The table lists the lattice parameter b and lattice parameter a of 7 crystals of space group Pmn2_1 that contain boron, calculated with PBEsol in the unnamed plane-wave code.

```
crystal  b (Å)  a (Å)
B2PN      5.06  2.864
FeCoB2    5.21  2.985
MnFeB2    5.31  2.955
CoNiB2    5.35  2.971
HfVB2     6.08  3.071
HfTiB2    6.27  3.123
HfNbB2    6.32  3.152
```

The table shows a broad positive relation between lattice parameter a and lattice parameter b: a larger lattice parameter a usually accompanies a larger lattice parameter b. A deviation: FeCoB2 has lattice parameter a 2.985 Å and lattice parameter b 5.21 Å, while MnFeB2 has lattice parameter a 2.955 Å and lattice parameter b 5.31 Å. Although the lattice parameter a of FeCoB2 is larger, its lattice parameter b is smaller. The lattice parameter a is largest for HfNbB2 and smallest for B2PN, at 3.152 Å and 2.864 Å respectively.